The table below lists the mean nearest-neighbour distance and density of states near the Fermi level of 12 crystals that contain titanium, all calculated with SCAN+rVV10 in VASP 6.6.1.

| crystal | mean nearest-neighbour distance (Å) | DOS within 0.2 eV of the Fermi level (states/eV per atom) |
|---|---|---|
| Ti4C3 (Cmmm) | 2.11 | 0.4 |
| Ti5NbC3 (P31m) | 2.12 | 0.8 |
| HfTiN2 (R-3m) | 2.18 | 0.4 |
| TiTa2N (P4/nmm) | 2.21 | 0.6 |
| TiS2 (P4_2/mnm) | 2.37 | 0.1 |
| TiCoSi (P-62m) | 2.39 | 0.6 |
| TiSe2 (P4_2/mnm) | 2.49 | 0.1 |
| TiPdSi (P-62m) | 2.49 | 0.5 |
| Ti2Ni (I4/mcm) | 2.51 | 1.4 |
| Ti2WSi6 (C222) | 2.53 | 0.3 |
| Ti5Ru3 (P4/mmm) | 2.63 | 0.7 |
| MgTiPt2 (P4/mmm) | 2.71 | 0.3 |

With 2.71 Å, MgTiPt2 shows the largest mean nearest-neighbour distance of the set, whereas Ti4C3, at 2.11 Å, shows the smallest mean nearest-neighbour distance. No clear relation between mean nearest-neighbour distance and density of states near the Fermi level appears in this table. Close in mean nearest-neighbour distance (2.49 Å and 2.51 Å), the crystals TiPdSi and Ti2Ni are far apart in density of states near the Fermi level, at 0.5 states/eV per atom and 1.4 states/eV per atom.